Crystals that contain vanadium, computed volume per atom, formation energy and maximum atomic spin moment

Calculated volume per atom, formation energy and maximum atomic spin moment for 12 crystals that contain vanadium follow. Method: PBE, program: VASP. Unlike the other columns, mean atomic mass is fixed by the formula.

| crystal | structure | volume per atom (Å³) | formation energy (eV/atom) | max. spin moment of an atom (μB) | mean atomic mass (u) |
|---|---|---|---|---|---|
| V9Cr3B8 | P2/m | 9.6 | −0.70 | 0.00 | 35.0 |
| ZrVN2 | Pmmm | 10.9 | −1.30 | 1.76 | 42.5 |
| V3Co2Si | Fd-3m | 12.3 | −0.33 | 0.00 | 49.8 |
| NbV4Ni4P4 | I4/m | 12.3 | −0.74 | 0.00 | 50.4 |
| V6Co16Si6Ge | Fm-3m | 11.4 | −0.38 | 0.00 | 51.4 |
| Zr2HfVS8 | C2/m | 22.3 | −1.33 | 1.01 | 55.7 |
| YVFe11 | Imm2 | 12.8 | −0.06 | 2.41 | 58.0 |
| V2Co9Mo | R3m | 11.0 | −0.13 | 0.03 | 60.7 |
| VMoGe4 | P6_222 | 16.6 | −0.07 | 0.32 | 72.9 |
| Zr9V4Co | P6_3/mmc | 19.5 | −0.04 | 0.00 | 77.4 |
| V6FeW6 | R-3m | 14.5 | 0.01 | 1.12 | 112.7 |
| VNiPt2 | P2_1/m | 13.8 | −0.39 | 0.01 | 124.9 |

No clear link between mean atomic mass and maximum atomic spin moment appears in these data. The 4 crystals that contain cobalt have a mean maximum atomic spin moment of 0.01 μB. The others average 0.83 μB.